The table below lists the maximum atomic spin moment, density of states near the Fermi level and work function of 7 films with (100) faces that contain germanium, all calculated with LDA in CP2K. The crystal structures used here had been relaxed beforehand with PBEsol.

```
crystal	crystal structure	film	max. spin moment of an atom (μB)	DOS within 0.2 eV of the Fermi level (states/eV per atom)	work function (eV)
MgMn2ZnGe2(100)	–	8 Å, Zn at the surface	3.6	0.7	4.296
CaMn2Ge2(100)	I4/mmm	3.9 Å	3.5	1.0	3.873
MgMn2GaGe2(100)	–	8 Å, Ga at the surface	3.4	0.5	4.579
MgMnGe(100)	P4/nmm	3.8 Å	3.4	0.7	4.020
MgMn2InGe2(100)	–	8 Å, In at the surface	3.3	0.6	4.640
MnAlGe(100)	P4/nmm	7.7 Å	3.1	0.6	4.582
MnFeGe2(100)	P2_1	4.6 Å	3.0	0.7	4.700
```

The maximum atomic spin moment ranges from 3.0 μB for MnFeGe2(100) to 3.6 μB for MgMn2ZnGe2(100). The maximum atomic spin moment and the work function broadly move in opposite directions. Where the maximum atomic spin moment is larger, the work function is usually smaller. A counterexample is provided by MgMn2ZnGe2(100), whose maximum atomic spin moment of 3.6 μB is larger than the 3.5 μB of CaMn2Ge2(100), while its work function of 4.296 eV is larger than that of CaMn2Ge2(100), which is 3.873 eV.